Table of electron affinity, mean nearest-neighbour distance and band gap for sheets that contain chlorine

For each of 13 sheets that contain chlorine, the table gives the electron affinity, mean nearest-neighbour distance and band gap as calculated with PBE+D3(BJ) in VASP 6.6.1.

| crystal | form | electron affinity (eV) | mean nearest-neighbour distance (Å) | band gap (eV) |
|---|---|---|---|---|
| Al2PCl | single layer | 5.375 | 2.251 | 0.660 |
| ZrSnN2Cl2 | 2 layers | 5.682 | 2.316 | 1.347 |
| ZrHfN2Cl2 | 3 layers | 4.587 | 2.325 | 1.961 |
| GaTeCl | single layer | 4.189 | 2.346 | 2.298 |
| Bi2BrClO2 | 2 layers | 4.821 | 2.590 | 2.408 |
| InClO | single layer | 5.011 | 2.286 | 2.635 |
| BiClO | 3 layers | 4.809 | 2.574 | 2.669 |
| LiGaCl4 | 3 layers | 4.489 | 2.382 | 3.281 |
| ScCl3 | 4 layers | 4.331 | 2.492 | 3.719 |
| CdCl2 | turned 180°, Cl over Cl | 4.173 | 2.657 | 3.802 |
| MgCd2Cl6 | 2 layers | 3.994 | 2.550 | 3.948 |
| MgCdCl4 | 3 layers | 3.835 | 2.540 | 4.037 |
| Mg2Br3Cl | 2 layers | 2.541 | 2.603 | 4.759 |

- On the whole, a larger band gap goes with a smaller electron affinity.
- The tendency does not hold for InClO and ZrHfN2Cl2. Here the crystal with the larger band gap, InClO (2.635 eV against 1.961 eV), has the larger electron affinity (5.011 eV against 4.587 eV).
- For the 3 crystals that contain magnesium, the electron affinity averages 3.457 eV. The remaining entries average 4.747 eV.